# Results for point defects in crystals that contain strontium: maximum shift of a host atom and density of states near the Fermi level

The table below lists the maximum shift of a host atom and density of states near the Fermi level of 11 point defects in crystals that contain strontium, calculated with PBEsol in Quantum ESPRESSO.

| crystal | crystal structure | defect | max. shift of a host atom (Å) | DOS within 0.4 eV of the Fermi level (states/eV per atom) |
|---|---|---|---|---|
| BaSr4 | R-3m | Sr interstitial, cell of 36 atoms | 1.37 | 1.36 |
| SrCa6Pb | P4/mmm | Ca interstitial, cell of 33 atoms | 0.88 | 0.94 |
| SrCu2Ge2 | I4/mmm | Ge vacancy, cell of 24 atoms | 0.40 | 0.37 |
| SrCuP | P6_3/mmc | P vacancy, cell of 23 atoms | 0.25 | 0.26 |
| SrAl2 | cubic Laves | Sr vacancy, cell of 23 atoms | 0.23 | 0.55 |
| SrSi2 | R-3m | Sr vacancy, cell of 35 atoms | 0.14 | 0.22 |
| SrCaRu2O6 | Amm2 | O vacancy (site 2 of 4), cell of 29 atoms | 0.09 | 0.66 |
| BaSrNb2O6 | P4/mmm | O vacancy (site 2 of 3), cell of 29 atoms | 0.09 | 0.28 |
| SrMn2P2 | P-3m1 | P vacancy, cell of 29 atoms | 0.05 | 0.77 |
| SrPd2 | cubic Laves | Pd vacancy, cell of 23 atoms | 0.03 | 0.44 |
| Ba3Sr | Fm-3m | Sr-on-Ba antisite (next to 8 Ba), cell of 32 atoms | 0.01 | 1.43 |

The values in the table reveal no clear connection between density of states near the Fermi level and maximum shift of a host atom. The largest maximum shift of a host atom in the table belongs to the Sr interstitial in BaSr4 (1.37 Å), the smallest to the Sr-on-Ba antisite in Ba3Sr (0.01 Å).